Here is what I got for 10 films with (001) faces. The table lists their ionisation energy, minimum direct gap and electron affinity, all calculated with LDA in SIESTA 5.4.2. Before these calculations, the geometries had already been relaxed with PBEsol.

| crystal | crystal structure | film | ionisation energy (eV) | minimum direct gap (eV) | electron affinity (eV) |
|---|---|---|---|---|---|
| MgZnO2(001) | I4_1/amd | 10.6 Å | 4.9 | 2.919 | 3.22 |
| AlPO4(001) | P2_1 | 13.4 Å | 8.1 | 4.608 | 3.48 |
| AlH3(001) | Pnnm | 8.6 Å | 5.7 | 2.053 | 3.78 |
| SiGe(001) | Pmma | 22.2 Å, H-capped | 4.6 | 0.657 | 3.91 |
| Al2O3(001) | C2/m | 21.9 Å | 7.0 | 2.867 | 4.10 |
| BiS2(001) | C2/m | 4.4 Å | 5.6 | 1.387 | 4.21 |
| BaTiAg2Se4(001) | I222 | 8.4 Å | 5.6 | 1.191 | 4.53 |
| WPbS4(001) | I4_1/a | 11.6 Å | 6.1 | 0.845 | 5.30 |
| Ag2CO3(001) | P2_1/m | 14.8 Å | 6.4 | 0.857 | 5.60 |
| SiGeO4(001) | P-42_1m | 11.2 Å | 6.5 | 0.847 | 5.70 |

Crystals with a larger electron affinity mostly have a smaller minimum direct gap, though not in every case. It doesn't hold for every pair. For BaTiAg2Se4(001) I get an electron affinity of 4.53 eV and a minimum direct gap of 1.191 eV, for SiGe(001) an electron affinity of 3.91 eV and a minimum direct gap of 0.657 eV, so BaTiAg2Se4(001) has the larger electron affinity but its minimum direct gap is larger. I get a mean minimum direct gap of 3.176 eV for the 3 crystals that contain aluminium and 1.243 eV for all others. The minimum direct gap ranges from 0.657 eV for SiGe(001) up to 4.608 eV for AlPO4(001).